For 11 crystals that contain oxygen, we calculated the volume per atom, shear modulus and Grüneisen parameter. The calculations used PET-OMAD-S and were carried out in UPET.

| crystal | structure | volume per atom (Å³) | shear modulus (GPa) | Grüneisen parameter at 300 K |
|---|---|---|---|---|
| MgZnO2 | R-3m | 9.5 | 87 | 2.1 |
| CaMo2PbO8 | I-4 | 13.8 | 30 | 1.5 |
| CdCO3 | R-3c | 11.4 | 36 | 1.2 |
| ZrTi3O8 | C222 | 12.0 | 46 | 1.2 |
| Si3GeO8 | Pmmm | 8.2 | 184 | 1.1 |
| LiOsO3 | R3c | 9.7 | 78 | 1.1 |
| PbAs2O6 | P-31m | 13.0 | 54 | 1.1 |
| LaNbO4 | C2/c | 14.0 | 35 | 1.0 |
| MgZn3O4 | Cm | 11.8 | 40 | 0.5 |
| SiO2 | P3_221 | 12.9 | 41 | 0.3 |
| Si2As2O | Cmc2_1 | 19.6 | 34 | 0.1 |

At the top of the shear modulus scale sits Si3GeO8, with 184 GPa. At the bottom sits CaMo2PbO8, with 30 GPa. Crystals with a larger volume per atom tend to have a lower shear modulus. PbAs2O6 and CdCO3 break the pattern. The volume per atom of PbAs2O6, 13.0 Å³, is larger than the 11.4 Å³ of CdCO3. Even so, its shear modulus is higher: 54 GPa against 36 GPa.